Below are surface energy, electron affinity and ionisation energy of 12 films that contain bromine. None of the values is measured. They were computed in Quantum ESPRESSO with PBEsol.

| crystal | crystal structure | film | surface energy (J/m²) | electron affinity (eV) | ionisation energy (eV) |
|---|---|---|---|---|---|
| Cs2Ga2Br3Cl3(110) | Fmm2 | 11.3 Å | 0.15 | 4.681 | 5.53 |
| Cd2AsBr(11-20) | P3m1 | 8.3 Å | 0.32 | 4.546 | 4.91 |
| Cs2SnBrCl5(100) | I4mm | 7.4 Å | 0.09 | 4.444 | 7.02 |
| LiAg2Br3(010) | Cmmm | 8.4 Å | 0.17 | 4.132 | 4.99 |
| RbInBr4(010) | P2_1/c | 7.2 Å | 0.03 | 3.875 | 6.48 |
| CuAgBr2(11-20) | R3m | 4.1 Å | 0.11 | 3.649 | 5.03 |
| Sc2BiBrO4(101) | P4/mmm | 3.6 Å | 0.55 | 3.443 | 5.84 |
| YTlBr4(010) | Cmmm | 5.2 Å | 0.04 | 3.210 | 6.46 |
| CsBrF(110) | I4/mmm | 9.1 Å | 0.09 | 3.078 | 5.70 |
| Ca2SbBr(11-20) | P-6m2 | 7.9 Å | 0.33 | 2.749 | 3.88 |
| NaBr(001) | rock salt | 11.9 Å | 0.14 | 2.177 | 6.40 |
| Rb3I2Br(110) | P4/mmm | 9.1 Å | 0.14 | 1.762 | 5.05 |

Sorting by ionisation energy roughly reverses the order by surface energy. The crystals with a higher ionisation energy mostly show a lower surface energy. Sc2BiBrO4(101) and CuAgBr2(11-20) form an exception. Sc2BiBrO4(101) has a higher ionisation energy (5.84 eV against 5.03 eV). Its surface energy is higher all the same (0.55 J/m² against 0.11 J/m²). The surface energy spans from 0.03 J/m² for RbInBr4(010) to 0.55 J/m² for Sc2BiBrO4(101).